# Results for films that contain titanium: density of states near the Fermi level and work function

Here you will find 11 films that contain titanium together with their density of states near the Fermi level and work function. Every value comes from a PBEsol calculation run in VASP 6.6.1.

| crystal | crystal structure | film | DOS within 0.2 eV of the Fermi level (states/eV per atom) | work function (eV) |
|---|---|---|---|---|
| TiTa3Nb2(010) | – | 14 Å, Ti at the surface | 1.5 | 4.6 |
| Hf3Ti2Nb4(100) | – | 7 Å, Nb at the surface | 1.5 | 4.6 |
| TiCoSi(10-10) | P-62m | 5.2 Å | 1.2 | 3.8 |
| TiAl2Co(11-20) | R3m | 5.7 Å | 1.0 | 3.9 |
| TiTaC(11-20) | R3m | 7.7 Å | 0.9 | 3.4 |
| TiW2CN2(11-20) | P-6m2 | 5.7 Å | 0.7 | 4.4 |
| HfTiN2(010) | C2/m | 4.6 Å | 0.6 | 3.4 |
| TiSi(10-10) | NiAs type | 11.8 Å | 0.6 | 4.3 |
| TiSi2(001) | Fddd | 12.7 Å | 0.6 | 3.7 |
| Ti2Mo2CN3(100) | Imm2 | 7.2 Å | 0.5 | 3.8 |
| ZrTi2N2O(110) | I4mm | 10.9 Å | 0.4 | 2.5 |

On the whole, density of states near the Fermi level and work function rise together here: a higher density of states near the Fermi level usually comes with a larger work function. The trend does not hold for TiCoSi(10-10) and TiW2CN2(11-20). TiCoSi(10-10) has a higher density of states near the Fermi level than TiW2CN2(11-20) (1.2 states/eV per atom and 0.7 states/eV per atom). Its work function of 3.8 eV is still smaller than the 4.4 eV of TiW2CN2(11-20). Grouping the rows helps here: the crystals that contain nitrogen, 4 in all, have a mean density of states near the Fermi level of 0.6 states/eV per atom, and the others have a mean of 1.0 states/eV per atom.